# A table of point defects in crystals that contain aluminium with their gap between filled and empty levels and outward shift of the neighbours

Here we collect 12 point defects in crystals that contain aluminium together with their gap between filled and empty levels and outward shift of the neighbours. Every value was calculated with PBE, using VASP.

\begin{tabular}{lrrrr}
\hline
crystal & crystal structure & defect & gap between filled and empty levels (eV) & mean outward shift of neighbours (Å) \\
\hline
Al2SbP & R3m & Sb-on-Al antisite (next to 3 P and 1 Sb), cell of 28 atoms & 0.546 & 0.257 \\
Al3As2P & I-4m2 & Al-on-As antisite, cell of 30 atoms & 0.000 & 0.091 \\
AlCuSe2 & I-42d & Al-on-Cu antisite, cell of 32 atoms & 0.000 & 0.060 \\
ScAl2GaO6 & R3 & Sc-on-Ga antisite, cell of 40 atoms & 4.625 & 0.059 \\
Al5In2As6P & Cm & P-on-Al antisite (site 1 of 5), cell of 28 atoms & 0.225 & 0.049 \\
Al6PN5 & Cm & Al vacancy (site 1 of 6), cell of 35 atoms & 0.243 & 0.034 \\
Al3Ga2Sb2As3 & Cm & Al-on-Ga antisite (next to 4 As), cell of 30 atoms & 0.395 & -0.011 \\
Al2GaN3 & Cm & N vacancy (site 1 of 6), cell of 35 atoms & 0.000 & -0.052 \\
Al2GaInN4 & I-4 & Ga-on-In antisite, cell of 32 atoms & 1.984 & -0.137 \\
Sc2Al2InN5 & R3m & N-on-Sc antisite (site 1 of 2), cell of 40 atoms & 0.658 & -0.203 \\
AlGa2SbAs2 & Cm & Ga vacancy (site 2 of 4), cell of 23 atoms & 0.000 & -0.217 \\
AlGa4As4P & R3m & Ga vacancy (site 3 of 4), cell of 29 atoms & 0.000 & -0.238 \\
\hline
\end{tabular}

If we sort the crystals by gap between filled and empty levels, their outward shift of the neighbours follows no clear pattern.